Set: 14 crystals that contain platinum. Quantities: minimum direct gap and effective electron mass. Source: rev-vdW-DF2 calculations in Quantum ESPRESSO.

```
crystal	minimum direct gap (eV)	electron mass (mₑ)
TiPt2S6 (P-31m)	0.7	1.279
PtAsF (P3m1)	1.5	0.750
ZrHfPtSe6 (R3)	0.9	0.628
PtBrCl (Cc)	1.2	0.596
PtSnP2Se6 (C2)	0.8	0.553
ZrPtS4 (P-3m1)	1.0	0.543
PtSn2Se5S (Cm)	0.8	0.487
PtSn2S6 (C2/m)	1.4	0.439
PtSnS4 (C2/m)	1.2	0.414
PtSnS4 (P-3m1)	1.3	0.414
PtSn2SeS5 (P3m1)	1.2	0.381
PtSnSe2S2 (Cm)	1.0	0.350
PdPt3S8 (R-3m)	0.5	0.347
PtS2 (P6_3mc)	0.9	0.285
```

Sorting by effective electron mass does not sort the minimum direct gap in any clear way. Top of the range in effective electron mass: TiPt2S6, 1.279 mₑ. Bottom: PtS2, 0.285 mₑ. Some of these crystals exist only on paper. Whether all of them can be made is not shown by calculations like these.